## Computed maximum gap near the Fermi level and distance to the site's neighbours for point defects in crystals that contain selenium

For 14 point defects in crystals that contain selenium, the maximum gap near the Fermi level and distance to the site's neighbours were calculated with GFN1-xTB using tblite, and the results are collected below.

<table>
<tr><th>crystal</th><th>crystal structure</th><th>defect</th><th>max. gap near the Fermi level (eV)</th><th>mean distance to neighbours (Å)</th></tr>
<tr><td>W3SeS5</td><td>Cm</td><td>Ta-doped, cell of 27 atoms</td><td>1.612</td><td>2.46</td></tr>
<tr><td>WSeS</td><td>R3m</td><td>Te-doped, cell of 36 atoms</td><td>1.338</td><td>2.71</td></tr>
<tr><td>WSe2</td><td>P6_3/mmc</td><td>12.5% Ta, +0.8% biaxial strain in the (0001) plane</td><td>1.189</td><td>2.54</td></tr>
<tr><td>WMoSe4</td><td>–</td><td>12.5% Cr, sheet</td><td>1.047</td><td>2.42</td></tr>
<tr><td>W4SeS7</td><td>P3m1</td><td>As-doped, cell of 48 atoms</td><td>1.045</td><td>2.54</td></tr>
<tr><td>PtSeS</td><td>–</td><td>N-doped, sheet, cell of 36 atoms</td><td>0.965</td><td>2.12</td></tr>
<tr><td>PtSe2</td><td>–</td><td>I-doped, sheet, cell of 36 atoms</td><td>0.859</td><td>2.91</td></tr>
<tr><td>MoSeS</td><td>R3m</td><td>11.1% Cl, −3% biaxial strain in the (0001) plane</td><td>0.813</td><td>2.64</td></tr>
<tr><td>WMoSe2S2</td><td>P-6m2</td><td>Cr-doped, cell of 24 atoms</td><td>0.810</td><td>2.41</td></tr>
<tr><td>WMoSe3S</td><td>Cm</td><td>P-doped, cell of 24 atoms</td><td>0.759</td><td>2.46</td></tr>
<tr><td>W2Se3S</td><td>Cm</td><td>25% Nb</td><td>0.758</td><td>2.50</td></tr>
<tr><td>W2SeS3</td><td>P3m1</td><td>8.33% P</td><td>0.644</td><td>2.45</td></tr>
<tr><td>MoSe2</td><td>P6_3/mmc</td><td>As-doped, cell of 24 atoms</td><td>0.548</td><td>2.62</td></tr>
<tr><td>ZrSe2</td><td>Pca2_1</td><td>Hf-doped, cell of 24 atoms</td><td>0.457</td><td>2.77</td></tr>
</table>

The distance to the site's neighbours is largest for I-doped PtSe2, at 2.91 Å, and smallest for N-doped PtSeS, at 2.12 Å. The table shows no clear relation between distance to the site's neighbours and maximum gap near the Fermi level.

Grouping the crystals by whether they contain sulfur gives a mean distance to the site's neighbours of 2.48 Å for the 9 that do and 2.65 Å for the others. The distance to the site's neighbours of Ta-doped W3SeS5 (2.46 Å) is close to that of W2SeS3 with 8.33% P (2.45 Å), yet their maximum gap near the Fermi level values differ clearly (1.612 eV and 0.644 eV).